For 12 crystals of space group R-3m, the elastic constant C12, elastic constant C11 and density were obtained from GFN1-xTB calculations carried out with tblite 0.8.0, and the results are collected in the following table.

| crystal | C12 (GPa) | C11 (GPa) | density (g/cm³) |
|---|---|---|---|
| AlP | 34.3 | 83.20 | 2.11 |
| CuAg3Br2Cl2 | 49.7 | 76.17 | 5.88 |
| CuAg3Cl4 | 50.6 | 78.60 | 5.43 |
| ZnPb6Se7 | 60.6 | 95.48 | 8.67 |
| BP | 73.4 | 325.65 | 2.87 |
| GeC | 76.2 | 282.84 | 5.44 |
| HfSi5N8 | 94.6 | 435.31 | 5.43 |
| Si5GeN8 | 109.5 | 478.08 | 4.19 |
| ZrTi4N5 | 165.3 | 407.72 | 6.27 |
| Ti3V2CN4 | 179.8 | 397.85 | 6.15 |
| Ti4VC5 | 180.9 | 449.95 | 5.33 |
| Si5CN8 | 249.1 | 416.52 | 3.71 |

No clear relation between the density and the elastic constant C11 appears in this table. The density is highest for ZnPb6Se7, with 8.67 g/cm³, and lowest for AlP, with 2.11 g/cm³. Although the density of CuAg3Cl4 (5.43 g/cm³) is close to that of GeC (5.44 g/cm³), the two differ markedly in elastic constant C11, with 78.60 GPa and 282.84 GPa.